### Values of band gap, lattice parameter a and density in crystals of space group P31m

What follows is a table of band gap, lattice parameter a and density for 21 crystals of space group P31m, computed with LDA in SIESTA.

| crystal | band gap (eV) | a (Å) | density (g/cm³) |
|---|---|---|---|
| Ta2NbV3N6 | 0.00 | 5.277 | 8.4 |
| TaNb2V3N6 | 0.00 | 5.285 | 7.3 |
| Si6GeC5 | 1.46 | 5.537 | 3.6 |
| Al6AsN5 | 3.07 | 5.600 | 3.6 |
| MgCd3Cu2O6 | 0.00 | 5.791 | 6.0 |
| MgZn2Cd3O6 | 0.31 | 5.809 | 6.0 |
| SiSn5C6 | 1.86 | 6.001 | 6.5 |
| Ti5SiC6 | 0.00 | 6.074 | 4.2 |
| Ta5SiC6 | 0.00 | 6.207 | 11.4 |
| Nb5SiC6 | 0.00 | 6.220 | 6.3 |
| In6AsN5 | 0.00 | 6.305 | 6.8 |
| GeSn6C5 | 0.35 | 6.352 | 6.7 |
| Si6Ge5C | 0.20 | 6.478 | 4.0 |
| Sn3Se5S | 0.19 | 6.611 | 5.9 |
| GePb6C5 | 0.00 | 6.654 | 9.5 |
| Zn6TeS5 | 1.92 | 6.666 | 4.6 |
| Zn6Te3SeS2 | 0.36 | 7.028 | 5.3 |
| Mg3Zn3TeSe3S2 | 1.81 | 7.041 | 4.1 |
| Zn6Te5S | 1.16 | 7.260 | 5.6 |
| Hg6TeS5 | 0.00 | 7.298 | 7.9 |
| Zn6Te5Se | 1.16 | 7.325 | 5.7 |

- As a rough guide, the crystals whose band gap is larger are mostly the ones whose density is lower.
- The tendency does not hold for SiSn5C6 and Ti5SiC6. Although SiSn5C6 has a larger band gap (1.86 eV against 0.00 eV), its density (6.5 g/cm³) is higher than that of Ti5SiC6 (4.2 g/cm³).
- Another pair that does not fit is Zn6Te5S and Si6Ge5C. Although Zn6Te5S has the larger band gap, at 1.16 eV versus 0.20 eV, its density is higher: 5.6 g/cm³ against 4.0 g/cm³ for Si6Ge5C.
- Among the 3 crystals that contain tantalum, the density averages 9.0 g/cm³, while the other crystals average 5.7 g/cm³.